Calculated distance to the site's neighbours and change in volume per atom of point defects in crystals that contain tellurium

Calculations with PBEsol in VASP give the distance to the site's neighbours and change in volume per atom of the 20 point defects in crystals that contain tellurium shown in the table.

| crystal | crystal structure | defect | mean distance to neighbours (Å) | change in volume (%) |
|---|---|---|---|---|
| ZrSn3Te8 | R-3m | 12.5% As | 2.719 | −2.6 |
| Sr2NiTeO6 | I4/m | Ba-doped, cell of 30 atoms | 2.728 | 1.2 |
| Sb4Te5Se | P1 | Bi-doped, cell of 40 atoms | 3.057 | −0.3 |
| Cd3TeO6 | P2_1/c | 8.33% In | 2.341 | 1.0 |
| Zn5CdTe6 | Cm | 10% Li | 2.640 | −0.4 |
| Mg4TeSeS2 | P3m1 | 12.5% As, −2% biaxial strain in the (0001) plane | 2.524 | 0.8 |
| NaAlTeS | Pmm2 | Sb-doped, cell of 32 atoms | 2.619 | −0.2 |
| GaTe | rock salt | Ge-doped, cell of 54 atoms | 2.922 | 0.1 |
| CdTe | wurtzite | 25% Al | 2.728 | −2.0 |
| Cd2TeSe | P-4m2 | P-doped, −2.4% biaxial strain in the (001) plane, cell of 32 atoms | 2.486 | −1.4 |
| Cd5Te4Se | R3m | 25% Sb | 2.813 | −0.7 |
| ZnCdTe2 | P3m1 | Tl-doped, cell of 36 atoms | 2.949 | 1.3 |
| NiTe2 | Pa-3 | Cr-doped, cell of 24 atoms | 2.635 | 1.2 |
| Cd2SnTeSe2 | P3m1 | S-doped, cell of 24 atoms | 2.834 | −0.8 |
| MgZnTe2 | P3m1 | Cl-doped, cell of 36 atoms | 2.863 | 0.1 |
| HgTe | zinc blende | Cl-doped, cell of 32 atoms | 2.960 | 0.2 |
| Mg4TeSe3 | Cm | 8.33% Sb, −1.5% biaxial strain in the (001) plane | 2.752 | 0.3 |
| PdTe | NiAs type | Se-doped, cell of 32 atoms | 2.731 | −0.9 |
| Cd3Hg2Te3Se2 | R3m | Sb-doped, cell of 30 atoms | 2.733 | −0.4 |
| MgHgTeSe | P3m1 | 25% Al | 2.602 | 0.4 |

The largest distance to the site's neighbours, 3.057 Å, belongs to Bi-doped Sb4Te5Se, the smallest, 2.341 Å, to Cd3TeO6 with 8.33% In. The table shows no clear relation between change in volume per atom and distance to the site's neighbours.